### Computed minimum direct gap, ionisation energy and electron affinity of selected films that contain oxygen

The table below lists the minimum direct gap, ionisation energy and electron affinity of 8 films that contain oxygen, calculated with PBE in VASP.

| crystal | crystal structure | film | minimum direct gap (eV) | ionisation energy (eV) | electron affinity (eV) |
|---|---|---|---|---|---|
| MgZnO2(001) | I4_1/amd | 8.6 Å | 2.58 | 4.577 | 3.3 |
| TiO2(001) | P4_2/mnm | 7.4 Å | 1.59 | 5.684 | 4.2 |
| ScZnInO4(11-20) | R3m | 3.4 Å | 2.25 | 5.962 | 3.7 |
| ScInCdO4(11-20) | R3m | 3.5 Å | 1.87 | 5.998 | 4.1 |
| ScAlO3(001) | C2/m | 12.8 Å | 4.02 | 6.046 | 2.2 |
| TaVO5(100) | Pmn2_1 | 9.4 Å | 1.71 | 6.563 | 5.0 |
| ZrHfO4(100) | Cmmm | 13.8 Å | 3.72 | 7.346 | 3.6 |
| ZrHf3O8(010) | Cmmm | 6.9 Å | 3.78 | 7.464 | 3.7 |

On the whole, the electron affinity is smaller where the minimum direct gap is larger. The trend does not hold everywhere. Compare ZrHf3O8(010) and MgZnO2(001), with a minimum direct gap of 3.78 eV and 2.58 eV respectively. Although ZrHf3O8(010) has the larger minimum direct gap, its electron affinity of 3.7 eV is larger than the 3.3 eV found for MgZnO2(001). At the top of the range for electron affinity is TaVO5(100), with 5.0 eV. At the bottom is ScAlO3(001), with 2.2 eV.